**Volume per atom and density for crystals that contain antimony**

Here are volume per atom and density for 20 crystals that contain antimony. The calculations used PET-MAD-S 1.6 and were carried out in UPET. Mean atomic masses were not calculated by the method. They are taken from the formula. Not every crystal listed here is known to be synthesizable. Some are hypothetical.

| crystal | mean atomic mass (u) | volume per atom (Å³) | density (g/cm³) |
|---|---|---|---|
| BaSb2 (P2_1/m) | 127.0 | 36.208 | 5.822 |
| Sn2SbI (P4/mmm) | 121.5 | 33.021 | 6.111 |
| GeSnSb2Te5 (Cm) | 119.2 | 32.983 | 6.002 |
| Cs3KAg2Sb2 (Pm) | 112.1 | 40.071 | 4.647 |
| In7Sb5As2 (R3m) | 111.6 | 33.018 | 5.612 |
| SnSb2Te2S2 (I-4m2) | 97.4 | 28.415 | 5.690 |
| In4SbAs2P (P-42m) | 95.2 | 29.240 | 5.408 |
| Na2LiSbI6 (P4/m) | 93.6 | 38.557 | 4.032 |
| Al2GaInSb4 (Pm) | 90.7 | 30.673 | 4.910 |
| Sr6BiSbN2 (Fm-3m) | 88.4 | 28.097 | 5.227 |
| AlGa5Sb5P (Cm) | 84.6 | 27.430 | 5.122 |
| AlGa3Sb3As (Amm2) | 84.5 | 27.571 | 5.092 |
| Ga2SbAs (F-43m) | 84.0 | 25.854 | 5.397 |
| AlIn4Sb2P3 (Cm) | 82.3 | 28.036 | 4.873 |
| NaSbSe2 (P2/c) | 75.7 | 27.260 | 4.610 |
| Al2InSb2P (P3m1) | 73.9 | 28.019 | 4.378 |
| Sb2O3 (Pccn) | 58.3 | 16.662 | 5.811 |
| Al2SbAsP2 (P3m1) | 52.1 | 24.549 | 3.524 |
| Zr2SbAs3S12 (Pm) | 50.8 | 28.744 | 2.932 |
| AlB3Sb2N2 (Cm) | 41.4 | 13.172 | 5.215 |

The volume per atom ranges from 13.172 Å³ for AlB3Sb2N2 to 40.071 Å³ for Cs3KAg2Sb2. Crystals with a larger volume per atom mostly have a higher mean atomic mass as well. Zr2SbAs3S12 and AlGa5Sb5P run against this tendency. The volume per atom of Zr2SbAs3S12 is larger, at 28.744 Å³ against 27.430 Å³. Yet its mean atomic mass is lower, at 50.8 u against 84.6 u. SnSb2Te2S2 and Zr2SbAs3S12 have nearly the same volume per atom, 28.415 Å³ and 28.744 Å³. Their mean atomic masses differ clearly, at 97.4 u and 50.8 u.